Calculations with r2SCAN in the unnamed code gave c-axis phonon-limited resistivity at 300 K, density and c-axis Drude plasma energy for 9 crystals of three elements. The table collects the results. The mean atomic mass is not a calculated result. It follows from the formula.

```
crystal   structure  mean atomic mass (u)  c-axis phonon-limited resistivity at 300 K (μΩ cm)  density (g/cm³)  c-axis Drude plasma energy (eV)
BaMgGa       P4/nmm                 77.12                                                 550              4.2                              0.9
AlCuIr         P3m1                 94.25                                                  18             11.6                              5.1
TiTaMo2        P4mm                105.18                                                  27             10.7                              5.2
NbPtRu2      P4/mmm                122.53                                                  13             13.8                              5.6
PdRhO2         R-3m                 60.33                                                2621              8.3                              0.2
PdPtTe4       P-3m1                135.32                                                  29              8.8                              4.3
Al3Rh2Ru     P4/mmm                 64.64                                                   5              8.1                              4.7
TaNiGe       P6_3mc                104.09                                                  14             12.0                              4.6
In3NiAg        P3m1                102.20                                                  14              8.6                              4.5
```

At 5.6 eV, NbPtRu2 has the highest c-axis Drude plasma energy in the table. At the other end stands PdRhO2, with 0.2 eV. Crystals with a higher c-axis Drude plasma energy mostly have a higher density as well. The rule has exceptions. One exception is Al3Rh2Ru. Its c-axis Drude plasma energy of 4.7 eV exceeds the 4.3 eV of PdPtTe4. Its density, 8.1 g/cm³, is nevertheless lower than the 8.8 g/cm³ of PdPtTe4.